## Computed gap between filled and empty levels and maximum atomic spin moment of point defects in crystals that contain oxygen

r2SCAN calculations in Quantum ESPRESSO 7.5 supplied the gap between filled and empty levels and maximum atomic spin moment of the 19 point defects in crystals that contain oxygen in the following table. The crystal structures had been relaxed beforehand with PBEsol.

| crystal | crystal structure | defect | gap between filled and empty levels (eV) | max. spin moment of an atom (μB) |
|---|---|---|---|---|
| NaHO | P2_1/m | 25% F, +0.75% biaxial strain in the (010) plane | 1.73 | 0.36 |
| TiSi2O6 | C222 | 16.7% N | 1.25 | 0.55 |
| Ti3SiO8 | P-4m2 | N-doped, cell of 24 atoms | 1.05 | 0.60 |
| Zr2N2O | Immm | 25% V, +3% biaxial strain in the (100) plane | 0.82 | 0.76 |
| Sr2TiO4 | I4/mmm | Fe-doped, cell of 35 atoms | 0.77 | 1.79 |
| KYSO | Pmm2 | K vacancy, cell of 31 atoms | 0.75 | 0.34 |
| TiO2 | I4_1/amd | 25% V, +0.75% biaxial strain in the (001) plane | 0.66 | 0.76 |
| TiSiN2O | Cc | 16.7% Cl | 0.32 | 0.38 |
| MoO3 | P2_1/c | Y-doped, cell of 32 atoms | 0.24 | 0.59 |
| HfSiO4 | Cmmm | 25% P | 0.12 | 0.42 |
| LaTaO4 | Cmc2_1 | Hf-doped, cell of 24 atoms | 0.00 | 0.11 |
| Cs2O | R-3m | 25% F, +2% biaxial strain in the (0001) plane | 0.00 | 0.01 |
| Na2NiO2 | Immm | 25% Al, −0.5% biaxial strain in the (100) plane | 0.00 | 0.96 |
| ZnCdO2 | P3m1 | Ag-doped, cell of 32 atoms | 0.00 | 0.31 |
| MgZnO2 | P2 | Cu-doped, cell of 32 atoms | 0.00 | 0.60 |
| MgZn3O4 | Pmm2 | Mg vacancy, −1% biaxial strain in the (001) plane, cell of 31 atoms | 0.00 | 0.29 |
| BaZrO3 | cubic perovskite | 16.7% N | 0.00 | 0.72 |
| BaSrTi2O6 | R3m | 16.7% N | 0.00 | 0.66 |
| Mg4TiSiO8 | P3m1 | 12.5% F | 0.00 | 0.65 |

Fe-doped Sr2TiO4 shows the largest maximum atomic spin moment in the table (1.79 μB), Cs2O with 25% F the smallest (0.01 μB). Between maximum atomic spin moment and gap between filled and empty levels the table reveals no consistent trend. The maximum atomic spin moment hardly separates N-doped Ti3SiO8 (0.60 μB) from Y-doped MoO3 (0.59 μB), yet the gap between filled and empty levels does, at 1.05 eV and 0.24 eV.